# Crystals that contain calcium: band gap, formation energy and mean nearest-neighbour distance

Listed below are 9 crystals that contain calcium together with their band gap, formation energy and mean nearest-neighbour distance, each obtained from an r2SCAN calculation in VASP.

| crystal | band gap (eV) | formation energy (eV/atom) | mean nearest-neighbour distance (Å) |
|---|---|---|---|
| Ca3CdC4O12 (P-1) | 4.793 | -2.2085 | 1.50 |
| Na3CaYS4 (P-43m) | 3.415 | -1.5844 | 2.70 |
| CaGe2O5 (P-1) | 3.357 | -2.3185 | 1.84 |
| CaSi2 (R-3m) | 0.000 | -0.4205 | 2.64 |
| Ca3SnO (Pm-3m) | 0.153 | -1.8153 | 2.61 |
| Ca3LaGe8 (P-4m2) | 0.000 | -0.5264 | 2.67 |
| CaMgO2 (Pmmn) | 5.036 | -3.0403 | 2.17 |
| CaGeCO (P3m1) | 0.000 | -0.0165 | 2.05 |
| CaP3 (C2/m) | 0.000 | -0.7476 | 2.36 |

Crystals with a larger band gap tend, on the whole, to have a lower formation energy. Ca3CdC4O12 and CaGe2O5 illustrate an exception: the band gap of Ca3CdC4O12 (4.793 eV) is larger than that of CaGe2O5 (3.357 eV), but the formation energy of Ca3CdC4O12 (-2.2085 eV/atom) is higher than that of CaGe2O5 (-2.3185 eV/atom). A mean formation energy of -1.8798 eV/atom is found for the 5 crystals that contain oxygen, and one of -0.8197 eV/atom for those that do not. The formation energy ranges from -3.0403 eV/atom for CaMgO2 up to -0.0165 eV/atom for CaGeCO. It should be borne in mind that some of these crystals exist only on paper, as calculations such as these cannot establish whether each can be made.